## Calculated distance to the site's neighbours and maximum gap near the Fermi level of point defects in crystals that contain sulfur

The table below lists the distance to the site's neighbours and maximum gap near the Fermi level of 14 point defects in crystals that contain sulfur, as calculated with PBEsol in the unnamed code.

| crystal | crystal structure | defect | mean distance to neighbours (Å) | max. gap near the Fermi level (eV) |
|---|---|---|---|---|
| Bi2S3 | – | Br-doped, sheet, cell of 30 atoms | 3.068 | 1.4 |
| Cd3Hg3Te5S | Cm | Bi-doped, cell of 36 atoms | 2.964 | 0.2 |
| PbS | rock salt | Ca-doped, cell of 54 atoms | 2.862 | 0.3 |
| CdAg2SnSeS3 | Cm | 16.7% Cl | 2.765 | 0.4 |
| Mg2Zn3S5 | R3m | 20% Br | 2.764 | 1.3 |
| InS | – | Sn-doped, sheet, cell of 36 atoms | 2.661 | 1.5 |
| BaZnSO | Cmcm | La-doped, cell of 32 atoms | 2.519 | 2.0 |
| ZnS | P6_3mc | 16.7% Hg | 2.495 | 0.9 |
| Cd5HgS6 | P3m1 | P-doped, cell of 36 atoms | 2.486 | 0.5 |
| CdCu2GeS4 | Pmn2_1 | Ag-doped, cell of 32 atoms | 2.485 | 0.5 |
| CdCuAgSiS4 | I-4 | Au-doped, cell of 32 atoms | 2.472 | 0.8 |
| CdS | wurtzite | Mg-doped, cell of 36 atoms | 2.456 | 1.2 |
| PtS | P4_2/mmc | Pd-doped, cell of 32 atoms | 2.312 | 0.4 |
| FeS2 | Pnnm | Rh-doped, cell of 24 atoms | 2.311 | 0.7 |

Comparing distance to the site's neighbours with maximum gap near the Fermi level across the table does not reveal a consistent trend.